The table below lists the longitudinal speed of sound, elastic constant C44 and Poisson's ratio of 9 crystals of three elements. I calculated all values with optB88-vdW in VASP 6.6.1.

| crystal | longitudinal speed of sound (km/s) | C44 (GPa) | Poisson's ratio |
|---|---|---|---|
| TaW2Mo (Heusler) | 5.051 | 100.27 | 0.319 |
| TiPtSi (half-Heusler) | 5.364 | 86.37 | 0.324 |
| LiAlAg2 (Heusler) | 4.238 | 52.91 | 0.311 |
| Ca3PbO (Pm-3m) | 4.878 | 51.52 | 0.174 |
| GeCO4 (I-4) | 5.539 | 51.34 | 0.264 |
| AuPd2Sn (P4/mmm) | 3.651 | 48.98 | 0.419 |
| Pb3SeS2 (P-3m1) | 3.550 | 46.95 | 0.267 |
| Ba3PbO (Pm-3m) | 3.446 | 27.64 | 0.219 |
| LiMgBi (half-Heusler) | 3.494 | 24.96 | 0.225 |

I see a general tendency for the elastic constant C44 to be higher when the longitudinal speed of sound is higher. It is a tendency, not a law. The rule does not hold for GeCO4 compared with TaW2Mo. Its longitudinal speed of sound is higher (5.539 km/s versus 5.051 km/s), but its elastic constant C44 is lower (51.34 GPa versus 100.27 GPa). If I sort the table by elastic constant C44, TaW2Mo comes out on top at 100.27 GPa and LiMgBi at the bottom at 24.96 GPa.